The table collects PBE results from VASP for the band gaps of 10 crystals that contain caesium. We use crystal structures that were previously relaxed with PBEsol. The mean atomic mass is fixed by the formula and needs no calculation.

| crystal | mean atomic mass (u) | band gap (eV) |
|---|---|---|
| Cs2GeI6 (Fm-3m) | 122.2 | 0.0 |
| CsNb2TlO7 (P4/mmm) | 57.7 | 0.0 |
| CsLaTiNbO6 (F-43m) | 50.9 | 0.0 |
| CsRbPb2I6 (P4/mmm) | 139.4 | 1.3 |
| Cs2AgAuO2 (Fmmm) | 100.4 | 1.4 |
| Cs2Pb2IBr2Cl3 (Pmm2) | 107.3 | 1.6 |
| Cs2HgF4 (I4/mmm) | 77.5 | 2.1 |
| CsRbICl (P4mm) | 95.2 | 3.7 |
| Cs3Rb3I2BrCl3 (Cmm2) | 91.3 | 4.0 |
| CsRbBrCl (P4mm) | 83.4 | 4.6 |

The mean atomic mass and the band gap show no clear relation in this table. The 4 crystals that contain chlorine have a mean band gap of 3.5 eV, and the others one of 0.8 eV.